Listed in this table are 7 crystals that contain lanthanum, together with their net spin moment per atom, volume per atom and formation energy. All values were calculated with LDA using VASP 6.6.1.

\begin{tabular}{lrrr}
\hline
crystal & net moment per atom (μB) & volume per atom (Å³) & formation energy (eV/atom) \\
\hline
La2AlRuSe6 (P4/mmm) & 0.1 & 22.474 & -0.9213 \\
La2AlRuS6 (P4/mmm) & 0.1 & 19.242 & -1.3133 \\
La3GdO6 (P3m1) & 0.7 & 15.037 & -3.8049 \\
La2TiNiO6 (Fm-3m) & 0.2 & 11.302 & -3.1778 \\
LaNdH6 (R-3m) & 0.4 & 9.622 & -0.7242 \\
LaNdB8C4 (I4/mmm) & 0.2 & 8.989 & -0.0097 \\
LaGdB8C4 (I4/mmm) & 0.5 & 8.971 & 0.0263 \\
\hline
\end{tabular}

- As a rule, the formation energy and the volume per atom move in opposite directions in this table, although individual crystals may depart from this.
- The tendency does not hold for La2AlRuSe6 and La3GdO6. With a formation energy of -0.9213 eV/atom, La2AlRuSe6 lies above La3GdO6 at -3.8049 eV/atom, yet the volume per atom of La2AlRuSe6 is larger, with 22.474 Å³ against 15.037 Å³.
- The formation energy ranges from -3.8049 eV/atom for La3GdO6 to 0.0263 eV/atom for LaGdB8C4.